**Worked example on films with (010) faces that contain oxygen: mean nearest-neighbour distance, minimum direct gap, surface energy and electron affinity**

For this exercise, the mean nearest-neighbour distance, minimum direct gap, surface energy and electron affinity of 9 films with (010) faces that contain oxygen were calculated with PBE, using the unnamed code, and collected in the table below.

```
crystal       crystal structure    film  mean nearest-neighbour distance (Å)  minimum direct gap (eV)  surface energy (J/m²)  electron affinity (eV)
TaNbO5(010)              P2_1/m   5.8 Å                                1.869                     2.54                   0.61                   3.826
ZrTi3O8(010)               Cmmm  10.0 Å                                1.924                     1.55                   0.72                   5.533
Cd2SiO4(010)               Pbam   9.7 Å                                1.925                     0.63                   1.08                   4.606
ZrGeO4(010)                Cmmm   6.8 Å                                1.926                     1.84                   0.74                   5.607
MgZn2O3(010)             Cmc2_1  17.0 Å                                1.956                     1.61                   0.88                   4.603
Ag2O3(010)                 Fdd2   6.5 Å                                1.981                     0.30                   0.95                   6.481
HfO2(010)                P2_1/c   7.8 Å                                2.020                     1.87                   2.38                   1.917
Zr3HfO8(010)               Immm  10.4 Å                                2.035                     2.69                   1.01                   4.347
MgCd3O4(010)                 Cm   8.9 Å                                2.066                     0.99                   0.78                   4.786
```

In this set, the minimum direct gap ranged from 0.30 eV for Ag2O3(010) to 2.69 eV for Zr3HfO8(010). When the crystals were compared by electron affinity and by minimum direct gap, a larger electron affinity was mostly matched by a smaller minimum direct gap. Comparing ZrGeO4(010) with Cd2SiO4(010) gave a counterexample. The electron affinity of ZrGeO4(010), 5.607 eV, was larger than that of Cd2SiO4(010), 4.606 eV, whereas its minimum direct gap, 1.84 eV, was larger than the 0.63 eV found for Cd2SiO4(010). Likewise, Zr3HfO8(010) did not follow the pattern. Its electron affinity was 4.347 eV, larger than the 1.917 eV of HfO2(010), while its minimum direct gap was 2.69 eV and thus larger than the 1.87 eV found for HfO2(010). Averaged over the 3 crystals that contain zirconium, the minimum direct gap was 2.03 eV. The remaining crystals averaged 1.32 eV.